Crystals that contain gadolinium: net spin moment per atom and Poisson's ratio

The table lists the net spin moment per atom and Poisson's ratio of 7 crystals that contain gadolinium, calculated with PBEsol in VASP 6.6.1.

\begin{tabular}{lrrr}
\hline
crystal & structure & net moment per atom (μB) & Poisson's ratio \\
\hline
GdAg & CsCl type & 3.6 & 0.333 \\
GdCu & CsCl type & 3.6 & 0.305 \\
GdCN2F & Cmcm & 1.4 & 0.260 \\
GdAuSn & half-Heusler & 2.3 & 0.296 \\
GdAs & rock salt & 3.5 & 0.233 \\
GdBi & rock salt & 3.5 & 0.266 \\
GdY2N3 & P-3m1 & 1.2 & 0.206 \\
\hline
\end{tabular}

On the whole, the net spin moment per atom is larger where the Poisson's ratio is higher. The tendency does not hold for GdAuSn and GdAs: GdAuSn has the higher Poisson's ratio, 0.296 against 0.233, but a smaller net spin moment per atom, 2.3 μB against 3.5 μB.